# Table of maximum gap near the Fermi level and distance to the site's neighbours for point defects in crystals that contain lead

The table lists maximum gap near the Fermi level and distance to the site's neighbours for 8 point defects in crystals that contain lead. All values were calculated at the PBE level with VASP.

| crystal | crystal structure | defect | max. gap near the Fermi level (eV) | mean distance to neighbours (Å) |
|---|---|---|---|---|
| TaAlPb2O6 | Pmm2 | 16.7% F | 1.730 | 2.0850 |
| Li4PbSe2I2 | P4/mmm | Br-doped, cell of 36 atoms | 0.888 | 2.9485 |
| Pb6SeS5 | P-3m1 | 16.7% Cu | 0.693 | 2.8673 |
| Pb4SeS3 | R-3m | 6.25% Au | 0.383 | 2.9414 |
| Pb2TeS | R-3m | Se-doped, −1.5% biaxial strain in the (0001) plane, cell of 28 atoms | 0.363 | 3.0921 |
| SnPbTe2 | R-3m | 14.3% Sb | 0.296 | 3.1450 |
| Mg3PbTe2Se2 | R3m | Ga-doped, cell of 32 atoms | 0.234 | 2.9088 |
| MgPb2SeS2 | Immm | Al-doped, cell of 30 atoms | 0.221 | 2.5874 |

We see no clear pattern between maximum gap near the Fermi level and distance to the site's neighbours in this set.